# Minimum direct gaps in crystals that contain selenium

Here we look at 7 crystals that contain selenium. The table shows their minimum direct gaps. We calculated these values with TPSS, using VASP 6.6.1. All structures had been relaxed in advance. That relaxation used PBE, a different method. Note the mean atomic mass in the table. It depends only on the formula and is not a calculation result.

| crystal | structure | minimum direct gap (eV) | mean atomic mass (u) |
|---|---|---|---|
| ZrHf3Se8 | P-4m2 | 0.3 | 104.9 |
| Zn2TeSe | R3m | 0.7 | 84.3 |
| Zn2Cd3TeSe4 | Cm | 0.8 | 91.1 |
| Cd2SeS | P-4m2 | 0.9 | 84.0 |
| Li3PSe4 | I-42m | 2.0 | 46.0 |
| RbLuTeSe | Pmm2 | 2.0 | 116.8 |
| Pb2SeS | P-4m2 | 1.1 | 131.4 |

Next, compare the minimum direct gap with the mean atomic mass. In this table, the two show no clear relation.